## Crystals of space group Cm, with calculated mean nearest-neighbour distance and density

Calculated data: mean nearest-neighbour distance and density of 11 crystals of space group Cm. Method: PET-MAD-S 1.6+D3(BJ). Program: UPET 0.3.1. Mean atomic mass does not depend on the calculations. The formula fixes it.

```
crystal	mean nearest-neighbour distance (Å)	density (g/cm³)	mean atomic mass (u)
MgZnO2	1.96	4.3	30.4
Ga5As3P2	2.39	4.9	63.5
Ga3InAs2P2	2.39	4.9	67.0
YAlGaN3	1.96	5.0	37.9
Cd5Se2S3	2.55	5.2	81.6
YScN2	2.29	5.2	40.5
GaInSe2	2.52	5.3	85.6
In3SbSe4S2	2.64	5.6	84.6
ZrHfSe2S2	2.59	5.7	82.0
Bi3SbTe3SeS2	2.81	6.9	127.5
WMoO4	2.01	8.2	57.3
```

The mean nearest-neighbour distance follows the mean atomic mass in most cases. A higher mean atomic mass tends to mean a larger mean nearest-neighbour distance. Compare GaInSe2 with ZrHfSe2S2. GaInSe2 has the higher mean atomic mass (85.6 u against 82.0 u), but its mean nearest-neighbour distance is smaller (2.52 Å against 2.59 Å).